# Crystals that contain cobalt: computed Young's modulus, Debye temperature and elastic constant C33

This table holds 12 crystals that contain cobalt. Its columns give the Young's modulus, Debye temperature and elastic constant C33. All values came from MEAM calculations in LAMMPS 22 Jul 2025.

```
crystal  structure  Young's modulus (GPa)  elastic Debye temperature (K)  C33 (GPa)
CoNi2    CdI2 type                 242.26                          483.5      364.7
CoNi3       I4/mmm                 241.20                          484.3      272.7
Co2Ni    CdI2 type                 232.49                          472.8      336.0
Co2Ni       I4/mmm                 230.07                          471.0      284.6
FeCo8       I4/mmm                 221.49                          463.2      277.9
MnCoNi6     P4/mmm                 214.17                          457.7      255.2
Co5Cu        P-6m2                 210.53                          447.5      308.9
CrCo3         R-3m                 177.53                          416.0      275.9
CoCu         P-3m1                 174.51                          402.3      270.8
Fe4Co3          R3                 167.72                          405.6      342.6
MnCo3         R-3m                 119.62                          336.2      359.1
Al3Co        P-6m2                  99.66                          418.3      132.4
```

The highest Young's modulus belonged to CoNi2. It came to 242.26 GPa. The lowest belonged to Al3Co, at 99.66 GPa. Young's modulus and Debye temperature tended to rise together. A higher Young's modulus usually came with a higher Debye temperature. Compare CoCu with Al3Co. The Young's modulus of CoCu was 174.51 GPa, that of Al3Co was 99.66 GPa. The Debye temperature came to 402.3 K and 418.3 K. So the Debye temperature of CoCu was lower, against the tendency. The 5 crystals that contain nickel had a mean Young's modulus of 232.04 GPa. The others averaged 167.29 GPa.